Calculated values of the electron affinity and minimum direct gap are reported for 11 films that contain aluminium. All calculations were performed with VASP at the rSCAN level. Structural relaxation was performed separately, using PBEsol, before the properties were computed.

```
crystal,crystal structure,film,electron affinity (eV),minimum direct gap (eV)
Al5Ga2N7(110),–,"11 Å, Ga at the surface",3.423,3.01
Al2SbP(11-20),R3m,4.1 Å,3.730,2.16
ScAlN2(11-20),R-3m,9.1 Å,2.676,1.65
Al2O3(0001),R-3c,6.5 Å,1.571,5.90
GaAlN2(110),P4/mmm,10.4 Å,3.327,1.96
AlGaSbP(11-20),R3m,8.2 Å,4.187,1.41
Al2PN(11-20),R3m,3.5 Å,3.111,3.17
Sc2AlIn3N6(010),–,"10 Å, N at the surface",3.498,0.64
LiAlO2(11-20),R-3m,5.6 Å,2.187,4.10
Al2AsP(11-20),R3m,9.9 Å,4.675,1.52
AlGaSbAs(11-20),P3m1,8.4 Å,3.925,1.50
```

With 4.675 eV, the electron affinity of Al2AsP(11-20) is the largest in the set. The smallest electron affinity, 1.571 eV, is calculated for Al2O3(0001). In most cases, the minimum direct gap is smaller where the electron affinity is larger. An exception is provided by Al5Ga2N7(110) and ScAlN2(11-20): Al5Ga2N7(110) has the larger electron affinity (3.423 eV against 2.676 eV), yet its minimum direct gap is larger (3.01 eV against 1.65 eV). The 4 crystals that contain phosphorus show a mean electron affinity of 3.926 eV, compared with 2.944 eV for the remaining ones.